### Crystals of space group P2_1 that contain platinum: mean nearest-neighbour distance, lattice parameter b and lattice parameter c

Calculations with r2SCAN in VASP gave the mean nearest-neighbour distance, lattice parameter b and lattice parameter c listed here for 10 crystals of space group P2_1 that contain platinum. No calculation is needed for the mean atomic mass, which follows from the formula.

```
crystal	mean nearest-neighbour distance (Å)	b (Å)	c (Å)	mean atomic mass (u)
Pt2AsN3	1.72	5.0828	5.885	85
Pt2PN3	1.72	5.0865	5.100	77
Pt2SbN3	1.78	5.0724	6.077	92
Pt2BiN3	1.80	5.8647	6.423	107
CoPtSi2	2.34	4.6397	4.774	78
CoPtSiGe	2.38	4.5232	5.014	89
Pt4Si3Ge	2.41	5.9793	7.303	117
Pt2Sb2PCl	2.51	6.2003	6.418	117
PtRuSiGe	2.53	4.8137	4.902	99
MgAlPt2	2.58	4.9561	4.990	110
```

Of all entries, Pt2Sb2PCl has the largest lattice parameter b (6.2003 Å) and CoPtSiGe the smallest (4.5232 Å). A larger lattice parameter b is, as a rule, accompanied by a larger lattice parameter c.

Compare Pt2PN3 and Pt2SbN3: the lattice parameter b is 5.0865 Å for Pt2PN3 and 5.0724 Å for Pt2SbN3, while the lattice parameter c is 5.100 Å and 6.077 Å. So the crystal with the larger lattice parameter b here has the smaller lattice parameter c. The lattice parameter b follows no steady trend in the series Pt2PN3 5.0865 Å, Pt2AsN3 5.0828 Å, Pt2SbN3 5.0724 Å, Pt2BiN3 5.8647 Å.